### Table of band gap and electron affinity for sheets that contain selenium

This entry collects band gap and electron affinity for 7 sheets that contain selenium. The values come from r2SCAN calculations carried out in GPAW. Structural relaxation was carried out separately, with PBEsol, before these values were calculated.

```
crystal      band gap (eV)  electron affinity (eV)
ZrTiSe2S2            0.199                     5.5
In2Se3               0.754                     5.8
Zr2Hf2Se3S5          0.919                     5.2
Pb4Te3Se             1.193                     3.4
PtSe2                1.610                     4.4
MgAl2Se4             1.973                     3.2
GaSe                 2.698                     3.4
```

Crystals with a larger electron affinity generally have a smaller band gap, though not without exception. In2Se3 and ZrTiSe2S2 run against this trend. The electron affinity of In2Se3 is larger (5.8 eV versus 5.5 eV), while its band gap is larger (0.754 eV versus 0.199 eV). The largest band gap here belongs to GaSe (2.698 eV), and the smallest to ZrTiSe2S2 (0.199 eV).